**Formation energy, density and mean nearest-neighbour distance of crystals of three elements**

Below are 11 crystals of three elements with their formation energy, density and mean nearest-neighbour distance, calculated with MACE-MPA-0+D3(BJ) using MACE. The mean atomic mass is not a calculated result. It follows from the formula.

| crystal | structure | formation energy (eV/atom) | density (g/cm³) | mean atomic mass (u) | mean nearest-neighbour distance (Å) |
|---|---|---|---|---|---|
| SiCO4 | P-3m1 | -1.52 | 2.108 | 17.3 | 1.454 |
| SiGe3O8 | C2/m | -2.13 | 5.674 | 31.2 | 1.832 |
| YAlO3 | R-3c | -3.55 | 5.354 | 32.8 | 1.964 |
| TiSnO4 | I4_1md | -2.54 | 5.578 | 38.4 | 1.975 |
| In2Ge4O11 | P-1 | -1.68 | 4.122 | 40.9 | 1.799 |
| ZrTiCl8 | P2 | -1.88 | 2.591 | 42.3 | 2.328 |
| HfSiO4 | P-3m1 | -2.99 | 3.297 | 45.1 | 1.751 |
| ZrHfCl8 | P-1 | -2.04 | 3.269 | 55.3 | 2.389 |
| WMo3S8 | Imm2 | -0.98 | 5.641 | 60.7 | 2.406 |
| Mo2SeS3 | Pmc2_1 | -0.91 | 5.550 | 61.2 | 2.427 |
| LaLuO3 | I4/mcm | -3.71 | 8.405 | 72.4 | 2.210 |

The mean atomic mass mostly goes up with the mean nearest-neighbour distance. YAlO3 and HfSiO4 run the other way. The mean nearest-neighbour distance of YAlO3, at 1.964 Å, is larger than the 1.751 Å of HfSiO4, yet the mean atomic mass of YAlO3 is lower, at 32.8 u against 45.1 u.